Calculations with GPAW 26.7.0 at the PBEsol level yielded the band gap, ionisation energy and electron affinity reported below for 12 films with (11-20) faces that contain selenium. The crystal structures used in these calculations had previously been relaxed at the PBE level.

```json
[
  {"crystal": "Mg2SeS(11-20)", "crystal structure": "P3m1", "film": "10.4 Å", "band gap (eV)": 2.9, "ionisation energy (eV)": 6.3, "electron affinity (eV)": 3.37},
  {"crystal": "Zn3Se2S(11-20)", "crystal structure": "P3m1", "film": "4.0 Å", "band gap (eV)": 2.8, "ionisation energy (eV)": 6.0, "electron affinity (eV)": 3.22},
  {"crystal": "MgCd3Te2Se2(11-20)", "crystal structure": "P3m1", "film": "4.5 Å", "band gap (eV)": 2.5, "ionisation energy (eV)": 5.8, "electron affinity (eV)": 3.31},
  {"crystal": "ZnCdSeS(11-20)", "crystal structure": "P3m1", "film": "4.1 Å", "band gap (eV)": 2.5, "ionisation energy (eV)": 6.2, "electron affinity (eV)": 3.69},
  {"crystal": "MgZn2SeS2(11-20)", "crystal structure": "P3m1", "film": "7.9 Å", "band gap (eV)": 2.4, "ionisation energy (eV)": 6.1, "electron affinity (eV)": 3.74},
  {"crystal": "ZnCdSe2(11-20)", "crystal structure": "P3m1", "film": "4.2 Å", "band gap (eV)": 2.3, "ionisation energy (eV)": 6.0, "electron affinity (eV)": 3.70},
  {"crystal": "MgCdSe2(11-20)", "crystal structure": "P3m1", "film": "6.5 Å", "band gap (eV)": 2.1, "ionisation energy (eV)": 6.0, "electron affinity (eV)": 3.90},
  {"crystal": "RbLuSe2(11-20)", "crystal structure": "R-3m", "film": "8.3 Å", "band gap (eV)": 2.1, "ionisation energy (eV)": 4.5, "electron affinity (eV)": 2.38},
  {"crystal": "ZnSe(11-20)", "crystal structure": "wurtzite", "film": "8.1 Å", "band gap (eV)": 2.0, "ionisation energy (eV)": 5.9, "electron affinity (eV)": 3.89},
  {"crystal": "Cd3SeS2(11-20)", "crystal structure": "P3m1", "film": "6.4 Å", "band gap (eV)": 1.7, "ionisation energy (eV)": 5.9, "electron affinity (eV)": 4.21},
  {"crystal": "GeSn2Te2Se(11-20)", "crystal structure": "P3m1", "film": "4.3 Å", "band gap (eV)": 1.0, "ionisation energy (eV)": 4.7, "electron affinity (eV)": 3.76},
  {"crystal": "MnCdSe2(11-20)", "crystal structure": "R3m", "film": "8.6 Å", "band gap (eV)": 0.5, "ionisation energy (eV)": 4.9, "electron affinity (eV)": 4.41}
]
```

In general, a larger electron affinity goes along with a smaller band gap in this set. This trend does not hold for every pair, however. Of ZnCdSeS(11-20) and RbLuSe2(11-20), ZnCdSeS(11-20) has the larger electron affinity (3.69 eV against 2.38 eV), yet its band gap (2.5 eV) is larger than that of RbLuSe2(11-20) (2.1 eV).

A further exception concerns MgCdSe2(11-20) and GeSn2Te2Se(11-20): although MgCdSe2(11-20) has the larger electron affinity (3.90 eV against 3.76 eV), its band gap of 2.1 eV is larger than the 1.0 eV found for GeSn2Te2Se(11-20). The electron affinity of MgZn2SeS2(11-20) (3.74 eV) is close to that of GeSn2Te2Se(11-20) (3.76 eV), yet the two differ markedly in band gap, with 2.4 eV against 1.0 eV. The electron affinity ranges from 2.38 eV for RbLuSe2(11-20) to 4.41 eV for MnCdSe2(11-20). For the 6 crystals that contain cadmium, the mean electron affinity amounts to 3.87 eV, whereas the other crystals have a mean of 3.39 eV.